# A table of crystals that contain boron with their maximum atomic spin moment, volume per atom and formation energy

For 7 crystals that contain boron, the table gives the maximum atomic spin moment, volume per atom and formation energy. These are calculated values, obtained with PBE in VASP 6.6.1. We include the mean atomic mass for reference. It comes from the chemical formula, not from the calculations.

| crystal | max. spin moment of an atom (μB) | mean atomic mass (u) | volume per atom (Å³) | formation energy (eV/atom) |
|---|---|---|---|---|
| Lu3Ni11B4 (P6/mmm) | 0.00 | 67.4 | 11.7 | −0.513 |
| Ta3MnAl2B (Fd-3m) | 1.26 | 94.7 | 14.5 | −0.449 |
| Cr2TlB2 (Pnnm) | 1.91 | 66.0 | 12.4 | 0.322 |
| Y3CoB7 (Cmcm) | 0.00 | 36.5 | 11.3 | −0.574 |
| V3Al3B5 (P6_3/mmc) | 0.00 | 26.2 | 11.3 | −0.005 |
| Ni3Mo3B (Fd-3m) | 0.00 | 67.8 | 12.4 | −0.064 |
| Sr5Ni14B10 (Fmmm) | 0.00 | 47.2 | 12.1 | −0.181 |

On the whole, the mean atomic mass is higher where the volume per atom is larger, although this is a tendency and not a strict rule. Cr2TlB2 and Lu3Ni11B4 go against this. Although Cr2TlB2 has the larger volume per atom of the two (12.4 Å³ and 11.7 Å³), its mean atomic mass of 66.0 u is lower than the 67.4 u of Lu3Ni11B4.

As a rule, PBE gives volumes a little above the measured values, and densities correspondingly a little below them.